We calculated the Debye temperature and linear thermal expansion coefficient at 300 K of 11 crystals that contain silicon with PET-OMAD-S, using UPET, and the results are collected in the following table.

| crystal | elastic Debye temperature (K) | linear thermal expansion at 300 K (×10⁻⁶/K) |
|---|---|---|
| NaInSi (P4/nmm) | 218.16 | 24.4 |
| Si3Sn (Fmm2) | 336.43 | 3.6 |
| Si7C (Amm2) | 622.22 | 1.0 |
| SrSi2 (I4_1/amd) | 380.42 | 21.1 |
| TiRu4Si3 (Im-3m) | 541.01 | 8.1 |
| Si3Pb (Fmm2) | 261.43 | 0.7 |
| Si7Sn (R3m) | 430.27 | 1.9 |
| Co3NiSi4 (R3) | 606.63 | 9.4 |
| Al3Ru4Si (Im-3m) | 518.31 | 8.7 |
| Mo6SiGe (Pm-3) | 496.15 | 6.0 |
| Mg2SiGeO6 (R3) | 779.55 | 7.1 |

Among the crystals considered, NaInSi has the largest linear thermal expansion coefficient at 300 K (24.4 ×10⁻⁶/K) and Si3Pb the smallest (0.7 ×10⁻⁶/K). The linear thermal expansion coefficient at 300 K and the Debye temperature appear to be unrelated in this table.